For 16 crystals of space group R-3m, the table gives the density, elastic constant C33 and mean nearest-neighbour distance as we calculate them with PET-OMat-S, using UPET.

```
crystal     density (g/cm³)  C33 (GPa)  mean nearest-neighbour distance (Å)
ScAl4Ga3N8              5.3      512.0                               2.0733
CrCo3                   8.8      379.2                               2.4829
Sc2Ga2InN5              6.2      374.8                               2.2203
Mo2SiC                  7.4      363.2                               2.2650
Fe3Ni2                  8.3      333.9                               2.4176
Ni2Cu2Ir               11.9      317.8                               2.5301
MnNi2Pt                11.9      297.9                               2.5219
Ni3Cu3Si2               7.8      282.0                               2.4218
Ni4CuPdSn2              9.7      265.3                               2.5520
TiPtN2                 10.7      260.8                               2.1522
AlNiCu2                 7.2      256.1                               2.5245
Cu5Pt                   9.3      122.9                               2.4112
Y4MgScRu2               5.7       85.8                               3.0502
Al2TeS                  4.2       68.6                               2.7242
CaPt4O8                 8.1       66.4                               2.1032
CaMnI2F2                3.1       22.0                               2.3551
```

The elastic constant C33 ranges from 22.0 GPa for CaMnI2F2 to 512.0 GPa for ScAl4Ga3N8. In this table, mean nearest-neighbour distance and elastic constant C33 show no clear relation. Calculations of this kind do not show whether all of these crystals can be made, and some exist only on paper.